## Computed minimum direct gaps in crystals that contain barium

For this exercise I calculated the minimum direct gaps of 11 crystals that contain barium with PBEsol, running VASP, and collected the results in the table below. The crystal structures come from an earlier relaxation with LDA. Unlike the other columns, the mean atomic mass needs no calculation beyond the formula.

| crystal | structure | minimum direct gap (eV) | mean atomic mass (u) |
|---|---|---|---|
| BaSrTi2O6 | P4/mmm | 2.005 | 42 |
| BaSrTiSnO6 | F-43m | 3.251 | 49 |
| BaSrZr2O6 | P4/mmm | 3.478 | 50 |
| Ba3TiO5 | I4/mcm | 2.575 | 60 |
| BaSrHf2O6 | P4/mmm | 3.856 | 68 |
| Ba3HfO5 | I4/mcm | 2.691 | 74 |
| Ba2PCl | R-3m | 0.921 | 85 |
| Ba3Si2 | P4_32_12 | 0.479 | 94 |
| BaAu2Se4 | I4_1/a | 0.553 | 121 |
| Ba3Sn2 | P4_32_12 | 0.598 | 130 |
| Ba3Pb2 | P4_32_12 | 0.578 | 165 |

Crystals with a larger minimum direct gap mostly have a lower mean atomic mass. Among the exceptions I count BaSrHf2O6 and BaSrTi2O6. Here the crystal with the larger minimum direct gap, BaSrHf2O6 (3.856 eV against 2.005 eV), has the higher mean atomic mass (68 u against 42 u). Averaged over the 6 crystals that contain oxygen, the minimum direct gap is 2.976 eV, against 0.626 eV for the rest. No crystal in the table has a minimum direct gap above that of BaSrHf2O6 (3.856 eV) or below that of Ba3Si2 (0.479 eV). Take the series BaSrTi2O6 2.005 eV, BaSrZr2O6 3.478 eV, BaSrHf2O6 3.856 eV. One element goes down its group step by step, and each step raises the minimum direct gap.